We report the distance to the site's neighbours, substitution energy and change in volume per atom of 7 point defects in crystals that contain gallium. All values were computed with PET-OMAD-S in UPET 0.3.1.

| crystal | crystal structure | defect | mean distance to neighbours (Å) | substitution energy (eV) | change in volume (%) |
|---|---|---|---|---|---|
| GaAl3N4 | Pm | Sc-doped, cell of 32 atoms | 2.039 | 0.002 | 2.0 |
| AlGa2P3 | P3m1 | Sn-doped, cell of 24 atoms | 2.501 | 0.877 | 2.0 |
| GaIn3As2P2 | Cm | Pb-doped, cell of 32 atoms | 2.673 | 1.105 | 0.8 |
| Ga2PN | P3m1 | Te-doped, cell of 36 atoms | 2.535 | 1.240 | 2.7 |
| Ga2CuAsSe2 | I-4m2 | Sn-doped, cell of 54 atoms | 2.512 | 1.292 | 1.1 |
| Al2Ga2AsPN2 | P2 | C-doped, cell of 32 atoms | 1.986 | 1.452 | -3.3 |
| Al5GaAs6 | Pmm2 | C-doped, cell of 24 atoms | 2.015 | 1.976 | -4.9 |

We observe an inverse trend between the substitution energy and the change in volume per atom. Exceptions may occur. The trend does not hold for Te-doped Ga2PN and Sc-doped GaAl3N4. Te-doped Ga2PN has a substitution energy of 1.240 eV, which is higher than the 0.002 eV of Sc-doped GaAl3N4. Its change in volume per atom of 2.7 % is still larger than the 2.0 % of Sc-doped GaAl3N4. The mean substitution energy is 1.456 eV over the 4 crystals that contain arsenic. It is 0.706 eV over the remaining crystals. Among these crystals, the substitution energy is highest for C-doped Al5GaAs6 (1.976 eV). It is lowest for Sc-doped GaAl3N4 (0.002 eV). We consider neutral defects only. Their energies assume exchange of atoms with the pure elements.